### Worked example: maximum gap near the Fermi level, distance to the site's neighbours and change in volume per atom for hafnium-doped crystals

Each row of the table is one of 6 hafnium-doped crystals. The columns give maximum gap near the Fermi level, distance to the site's neighbours and change in volume per atom, calculated with r2SCAN and the unnamed program.

```
crystal,crystal structure,defect,max. gap near the Fermi level (eV),mean distance to neighbours (Å),change in volume (%)
YS2,C2/m,"Hf-doped, cell of 24 atoms",1.91,2.652,-2.46
Y3Sc2InN6,P3m1,"Hf-doped, cell of 36 atoms",0.80,2.248,-1.31
ScAl2GaN4,Pm,"Hf-doped, +3% biaxial strain in the (010) plane, cell of 32 atoms",2.92,2.083,0.11
Zr3TiO8,P-43m,"Hf-doped, cell of 48 atoms",3.95,1.992,0.70
In2Si2O7,C2/m,"Hf-doped, cell of 33 atoms",3.52,2.091,1.34
ThTi2O6,C2/c,"Hf-doped, cell of 36 atoms",3.69,2.067,1.43
```

There is a general trend between the maximum gap near the Fermi level and the distance to the site's neighbours. It is not strict, but a larger maximum gap near the Fermi level mostly means a smaller distance to the site's neighbours. An exception to the trend: Hf-doped YS2 has a larger maximum gap near the Fermi level than Hf-doped Y3Sc2InN6 (1.91 eV against 0.80 eV), but a larger distance to the site's neighbours (2.652 Å against 2.248 Å). Of the crystals in the table, 3 contain oxygen. Their average distance to the site's neighbours is 2.050 Å. For the remaining crystals the average is 2.328 Å.